The following table covers 11 crystals that contain fluorine and gives their density and band gap as calculated with rSCAN in VASP. The mean atomic mass column reflects the formula of each crystal, not a computed value.

```
crystal       structure  mean atomic mass (u)  density (g/cm³)  band gap (eV)
VO2F             P4/mmm                    25            3.402           0.00
LiPtF6              R-3                    40            5.643           0.00
Rb2InAgF6         Fm-3m                    51            4.787           2.21
LiBF4             P-43m                    16            2.750           9.76
ZrNF       half-Heusler                    41            5.959           3.63
AgHF2              R-3m                    37            4.420           1.91
NbO2F            P4/mmm                    36            3.952           1.36
BiTeF            P6_3mc                   119            7.079           1.42
ZnF2             rutile                    34            4.972           4.20
MgF2             rutile                    21            3.237           8.09
LiGaF4            P-43m                    25            3.463           6.45
```

BiTeF tops the table in density with 7.079 g/cm³. LiBF4 sits at the bottom with 2.750 g/cm³. A higher mean atomic mass usually goes with a higher density in this set.

One exception is Rb2InAgF6 compared with LiPtF6. Its mean atomic mass is higher (51 u against 40 u), while its density is lower (4.787 g/cm³ against 5.643 g/cm³). Although Rb2InAgF6 has heavier atoms than LiPtF6, it has the lower density. The volume per atom explains this fully: 17.609 Å³ for Rb2InAgF6 against 11.624 Å³ for LiPtF6. Density equals mean atomic mass over volume per atom, so the larger volume outweighs the heavier atoms. ZnF2 and AgHF2 form another counterexample. AgHF2 carries the higher mean atomic mass of the two, 37 u to 34 u, yet AgHF2 ends up with a lower density, 4.420 g/cm³ versus 4.972 g/cm³. The crystal AgHF2 is less dense than ZnF2 even though its atoms are heavier. They take up more room, 13.795 Å³ per atom against 11.508 Å³, and since density is mean atomic mass divided by volume per atom, the extra room accounts for the difference.